Fermi velocity, density and formation energy of crystals that contain indium

We ran PBE calculations in VASP for 6 crystals that contain indium. The table gives the resulting Fermi velocity, density and formation energy for each of them.

```
crystal    structure  mean Fermi velocity (×10⁵ m/s)  density (g/cm³)  formation energy (eV/atom)
Al3In     Cu3Au type                          12.163            4.228                        0.16
MnInCu2      Heusler                           7.552            8.243                        0.07
GaInSb2         C2/m                           9.573            6.803                        0.02
MgIn3         I4/mmm                          12.201            6.016                       -0.04
LiIn2Rh      Heusler                           8.790            8.109                       -0.41
ZrInAuPd        P4mm                           5.182           10.705                       -0.51
```

The density is highest for ZrInAuPd (10.705 g/cm³) and lowest for Al3In (4.228 g/cm³). The density and the Fermi velocity tend to move in opposite directions: where the density is higher, the Fermi velocity is usually lower. MgIn3 and Al3In go against this tendency. With a density of 6.016 g/cm³, MgIn3 is above Al3In (4.228 g/cm³), while the Fermi velocity of MgIn3, 12.201 ×10⁵ m/s, is higher than that of Al3In, 12.163 ×10⁵ m/s. The volumes here come from PBE, which usually gives them slightly larger than measured. The densities are therefore slightly too low.